The following values of electron affinity, ionisation energy and band gap were computed for 12 films that contain nitrogen. All calculations were performed with LDA in SIESTA 5.4.2. The geometries were taken from an earlier relaxation carried out with r2SCAN.

| crystal | crystal structure | film | electron affinity (eV) | ionisation energy (eV) | band gap (eV) |
|---|---|---|---|---|---|
| Sr4MgZnN4(100) | Cmmm | 8.1 Å | 2.6 | 2.8 | 0.21 |
| ScInN2(11-20) | R-3m | 11.5 Å | 3.9 | 4.2 | 0.38 |
| Ge3N4(0001) | P6_3/m | 4.6 Å | 5.8 | 6.2 | 0.46 |
| Al2GaInN4(100) | I-4 | 11.3 Å | 4.6 | 5.1 | 0.48 |
| Mg2TaN3(010) | C2/m | 9.2 Å | 4.1 | 4.6 | 0.56 |
| InN(10-10) | wurtzite | 6.1 Å | 4.7 | 5.4 | 0.78 |
| AlGaPN(11-20) | P3m1 | 7.0 Å | 4.2 | 5.4 | 1.18 |
| AlN(110) | rock salt | 15.7 Å | 3.5 | 4.8 | 1.26 |
| GaN(110) | zinc blende | 8.0 Å | 4.4 | 5.9 | 1.56 |
| ScAlN2(010) | Pna2_1 | 3.4 Å | 2.2 | 4.5 | 2.30 |
| BN(110) | zinc blende | 7.6 Å | 4.6 | 6.9 | 2.32 |
| CaCd2C3N6(010) | C2/m | 16.0 Å | 3.0 | 5.6 | 2.53 |

Crystals with a higher ionisation energy are generally found to have a larger electron affinity as well, although the trend is not followed in every case. If CaCd2C3N6(010) is compared with Al2GaInN4(100), the tendency is seen to be reversed. The ionisation energy of CaCd2C3N6(010) (5.6 eV) is higher than that of Al2GaInN4(100) (5.1 eV), whereas its electron affinity (3.0 eV) is smaller than that of Al2GaInN4(100) (4.6 eV).